## Table of gap between filled and empty levels and maximum atomic spin moment for point defects in crystals that contain oxygen

The table lists the gap between filled and empty levels and maximum atomic spin moment of 10 point defects in crystals that contain oxygen, calculated with HSE03 in the unnamed plane-wave code. Before these calculations, all structures had been relaxed with r2SCAN.

| crystal | crystal structure | defect | gap between filled and empty levels (eV) | max. spin moment of an atom (μB) |
|---|---|---|---|---|
| GaBO3 | R-3c | Ge-doped, cell of 40 atoms | 1.147 | 0.132 |
| Zr2HfTiO8 | C222 | Sb-doped, cell of 36 atoms | 0.645 | 0.189 |
| CsBe2BO3F2 | R32 | P-doped, cell of 36 atoms | 2.417 | 0.204 |
| Sc2AlGaO6 | Cm | Cl-doped, cell of 40 atoms | 0.742 | 0.209 |
| Mg2Al3GaO8 | R-3m | Al vacancy, cell of 27 atoms | 0.000 | 0.469 |
| Li2CuWMoO8 | P1 | Cu-on-Li antisite (site 2 of 2), cell of 26 atoms | 0.000 | 0.623 |
| Mg3AlGaO6 | R3m | Ga vacancy, cell of 43 atoms | 0.000 | 0.672 |
| La2Ti2O7 | Fd-3m | V-doped, cell of 44 atoms | 2.526 | 0.816 |
| HfO2 | Pca2_1 | Hf vacancy, cell of 23 atoms | 0.790 | 0.861 |
| LiCr3O8 | Pnnm | Be-doped, cell of 48 atoms | 0.031 | 2.380 |

No clear link between maximum atomic spin moment and gap between filled and empty levels appears in these data.